### Calculated defect formation energy and maximum shift of a host atom of point defects in crystals that contain indium

The following table holds calculated defect formation energy and maximum shift of a host atom for 14 point defects in crystals that contain indium. SevenNet was used with SevenNet-l3i5 for all of them.

| crystal | crystal structure | defect | defect formation energy (eV) | max. shift of a host atom (Å) |
|---|---|---|---|---|
| Na3In2Ag | Fd-3m | In interstitial, cell of 25 atoms | 0.45 | 2.25 |
| AlGa2InBiSbAs2 | Pm | Sb vacancy, cell of 31 atoms | 1.49 | 1.34 |
| Al2GaIn3Sb6 | P3m1 | In vacancy (site 1 of 3), cell of 35 atoms | 0.96 | 0.38 |
| AlIn2P2N | P3m1 | Al vacancy, cell of 23 atoms | 2.08 | 2.24 |
| AlGaInN3 | P3m1 | Ga-on-Al antisite (site 2 of 2), cell of 36 atoms | 1.65 | 0.07 |
| KInS2 | R-3m | In-on-K antisite, cell of 28 atoms | 1.91 | 0.03 |
| InBiO3 | R32 | H interstitial, cell of 31 atoms | 0.28 | 0.68 |
| GaIn2N3 | Imm2 | H interstitial, cell of 31 atoms | 0.24 | 0.53 |
| AlGa4InSb6 | P3m1 | Sb vacancy (site 1 of 6), cell of 35 atoms | 1.93 | 0.78 |
| GaInAs2 | R3m | In vacancy, cell of 27 atoms | 1.71 | 0.44 |
| Al4InP5 | R3m | Al interstitial, cell of 31 atoms | 2.41 | 0.14 |
| In2SbAs | P-4m2 | As interstitial, cell of 33 atoms | 1.50 | 1.30 |
| ZnIn4CdO8 | F-43m | In interstitial, cell of 29 atoms | 3.25 | 1.75 |
| Sc6In2O | Fm-3m | Sc vacancy, cell of 35 atoms | 1.20 | 0.19 |

The In interstitial in Na3In2Ag has the largest maximum shift of a host atom, with 2.25 Å. The In-on-K antisite in KInS2 has the smallest, with 0.03 Å. There is no clear link between the defect formation energy and the maximum shift of a host atom in this set.

Each defect is neutral. Its energy assumes that atoms are exchanged with the pure elements.